Table of calculated band gap, electron affinity and mean nearest-neighbour distance for films with (11-20) faces

Listed below are the band gap, electron affinity and mean nearest-neighbour distance of 6 films with (11-20) faces, as calculated with PBEsol using GPAW 26.7.0.

| crystal | crystal structure | film | band gap (eV) | electron affinity (eV) | mean nearest-neighbour distance (Å) |
|---|---|---|---|---|---|
| NaLi5P2(11-20) | P3m1 | 10.8 Å | 1.1 | 2.309 | 2.514 |
| ZnCdTeSe(11-20) | P3m1 | 4.3 Å | 2.4 | 3.346 | 2.467 |
| In3SbAsP(11-20) | P3m1 | 4.3 Å | 1.4 | 3.666 | 2.572 |
| AgInTe2(11-20) | R3m | 4.4 Å | 0.7 | 3.958 | 2.829 |
| LiGaS2(11-20) | P3m1 | 11.4 Å | 1.6 | 4.278 | 2.255 |
| Cd4SbPCl2(11-20) | – | 9 Å, Sb at the surface | 0.7 | 4.312 | 2.537 |

The mean nearest-neighbour distances and band gaps in the table are broadly anticorrelated: crystals with a larger mean nearest-neighbour distance mostly show a smaller band gap. One deviation from the trend is found when ZnCdTeSe(11-20) is compared with LiGaS2(11-20): with a larger mean nearest-neighbour distance (2.467 Å against 2.255 Å), ZnCdTeSe(11-20) nevertheless has a band gap that is larger (2.4 eV against 1.6 eV).